**Computed formation energy, bulk modulus, Poisson's ratio and Debye temperature, crystals that contain lead**

The table below lists the formation energy, bulk modulus, Poisson's ratio and Debye temperature of 14 crystals that contain lead, which I calculated with PBEsol in the unnamed plane-wave code.

\begin{tabular}{lrrrrr}
\hline
crystal & structure & formation energy (eV/atom) & bulk modulus (GPa) & Poisson's ratio & elastic Debye temperature (K) \\
\hline
CoPb2 & I4/mcm & 0.264 & 89.24 & 0.32 & 206 \\
SrAl3Ge3Pb2H3 & R3 & -0.083 & 51.62 & 0.37 & 201 \\
MgPbAsP & I2\_12\_12\_1 & -0.087 & 48.51 & 0.32 & 217 \\
CaPbH4 & Pmn2\_1 & -0.092 & 39.96 & 0.31 & 255 \\
Pb3Te2S & I4/mmm & -0.388 & 47.56 & 0.26 & 193 \\
Pb6Te4SeS & Cmmm & -0.396 & 47.29 & 0.26 & 190 \\
CdPbSeS & P4/mmm & -0.444 & 62.23 & 0.30 & 227 \\
Sn3PbSe3S & P4/mmm & -0.457 & 58.07 & 0.28 & 240 \\
Pb3Se2S & Immm & -0.543 & 55.65 & 0.27 & 213 \\
MgPb2SeS2 & P-3m1 & -0.796 & 62.30 & 0.29 & 246 \\
Rb2PbO2 & P2\_12\_12\_1 & -1.239 & 19.47 & 0.24 & 170 \\
Li2PbO2 & P2\_12\_12\_1 & -1.500 & 39.88 & 0.27 & 257 \\
Ba2TiPbO6 & Amm2 & -2.475 & 111.43 & 0.25 & 410 \\
BaTaAlPbO6 & F-43m & -2.699 & 181.43 & 0.26 & 487 \\
\hline
\end{tabular}

As a rule in this table, a higher formation energy goes together with a higher Poisson's ratio. One pair that does not fit is Pb3Te2S (formation energy -0.388 eV/atom, Poisson's ratio 0.26) and MgPb2SeS2 (formation energy -0.796 eV/atom, Poisson's ratio 0.29). The formation energy of Pb3Te2S is higher, and still its Poisson's ratio is lower. Rb2PbO2 and BaTaAlPbO6 also go against the trend: Rb2PbO2 has the higher formation energy (-1.239 eV/atom against -2.699 eV/atom), yet its Poisson's ratio is lower, 0.24 against 0.26 for BaTaAlPbO6. The Poisson's ratio ranges from 0.24 for Rb2PbO2 to 0.37 for SrAl3Ge3Pb2H3.